# Table of densities of states near the Fermi level for crystals of two elements

Calculations with r2SCAN in the unnamed code gave the densities of states near the Fermi level of the 14 crystals of two elements listed here. Before these calculations, all structures had been relaxed using PBEsol. The mean atomic mass listed for each crystal followed from its formula and was not computed.

\begin{tabular}{lrr}
\hline
crystal & DOS within 0.2 eV of the Fermi level (states/eV per atom) & mean atomic mass (u) \\
\hline
TiSi (Pnma) & 0.265 & 37.98 \\
Zn2Ge (cubic Laves) & 0.335 & 67.80 \\
Ta2Ga3 (P4/m) & 0.437 & 114.21 \\
CoCu3 (C2/c) & 0.457 & 62.39 \\
SnSb (I-4m2) & 0.485 & 120.23 \\
NiCu3 (P-6m2) & 0.488 & 62.33 \\
Fe3Sn (P6\_3/mmc) & 0.544 & 71.56 \\
CoCu (WC type) & 0.544 & 61.24 \\
FeNi (P4/mmm) & 0.549 & 57.27 \\
Co2Si (P6\_3/mmc) & 0.733 & 48.65 \\
TaCo2 (cubic Laves) & 0.811 & 99.61 \\
NiMo (R-3m) & 1.144 & 77.32 \\
ScZn (Fd-3m) & 1.447 & 55.17 \\
MnCo (Pmmn) & 1.453 & 56.94 \\
\hline
\end{tabular}

Of the crystals listed, MnCo had the highest density of states near the Fermi level, 1.453 states/eV per atom, and TiSi had the lowest density of states near the Fermi level, 0.265 states/eV per atom. No clear relation between the mean atomic mass and the density of states near the Fermi level appeared in this table.